Below are maximum zone-centre phonon frequency without LO shift, mean nearest-neighbour distance and minimum optical phonon frequency of 12 crystals of space group P4/nmm. All values were calculated with LDA in VASP 6.6.1.

```
crystal  max. phonon at Γ, no LO shift (cm⁻¹)  mean nearest-neighbour distance (Å)  min. optical phonon at Γ (cm⁻¹)
BaHI                                      817                                2.901                            64.60
LiBeAs                                    572                                2.396                           114.96
LaClO                                     472                                2.585                           124.66
TiCu                                      316                                2.536                           187.72
BaCuSF                                    312                                2.462                            57.52
BaCdPF                                    300                                2.624                            63.45
BaCuSeF                                   286                                2.522                            11.60
NaCuS                                     282                                2.520                            91.07
BaCdAsF                                   262                                2.668                            62.95
KNaTe                                     194                                3.184                            60.41
NaAgSe                                    181                                2.785                            55.20
KCuTe                                     158                                2.879                           -47.12
```

The highest minimum optical phonon frequency belongs to TiCu (187.72 cm⁻¹), the lowest to KCuTe (-47.12 cm⁻¹). A higher minimum optical phonon frequency is mostly found in crystals whose maximum zone-centre phonon frequency without LO shift is higher. An exception: BaHI has a higher maximum zone-centre phonon frequency without LO shift than TiCu (817 cm⁻¹ against 316 cm⁻¹), while its minimum optical phonon frequency is lower (64.60 cm⁻¹ against 187.72 cm⁻¹). The tendency also fails for BaCuSF and NaCuS. With 312 cm⁻¹ against 282 cm⁻¹, BaCuSF has the higher maximum zone-centre phonon frequency without LO shift, while its minimum optical phonon frequency is lower: 57.52 cm⁻¹ against 91.07 cm⁻¹. For TiCu and BaCuSF the maximum zone-centre phonon frequency without LO shift is close, 316 cm⁻¹ and 312 cm⁻¹, while the minimum optical phonon frequency is clearly apart, 187.72 cm⁻¹ and 57.52 cm⁻¹.

A negative frequency in the table marks an imaginary mode. Such a mode means the structure is unstable as given. Not every crystal here is known to be makeable. Calculations of this kind cannot settle that, and some of these crystals exist only on paper.